# Values of elastic constant C11 and shear modulus across crystals that contain zinc

For 10 crystals that contain zinc, the elastic constant C11 and shear modulus were calculated with PET-OMAD-S+D3(BJ) using UPET 0.3.1 and are given below.

| crystal | structure | C11 (GPa) | shear modulus (GPa) |
|---|---|---|---|
| ZnSiN2 | P3m1 | 330.5 | 94.64 |
| Zn2BeSeS2 | I-4m2 | 140.8 | 36.99 |
| Zn4SeS3 | P3m1 | 123.5 | 31.44 |
| Zn6TeSe3S2 | P3m1 | 106.7 | 28.17 |
| Zn5Te3Se2 | I-4m2 | 100.5 | 24.71 |
| MgZn5Te3S3 | P3m1 | 96.3 | 23.94 |
| Zn5CdTe3Se3 | P3m1 | 84.1 | 21.20 |
| MgZnHgS3 | P3m1 | 96.1 | 19.13 |
| Zn2NCl | R3m | 140.6 | 14.54 |
| Mg2ZnCdSe4 | P3m1 | 76.2 | 14.34 |

With 94.64 GPa, ZnSiN2 shows the highest shear modulus. Mg2ZnCdSe4 shows the lowest, with 14.34 GPa. Crystals with a higher shear modulus tend to have a higher elastic constant C11 as well. Zn5Te3Se2 departs from this trend: its shear modulus of 24.71 GPa exceeds the 14.54 GPa of Zn2NCl, yet its elastic constant C11 of 100.5 GPa is lower than the 140.6 GPa of Zn2NCl.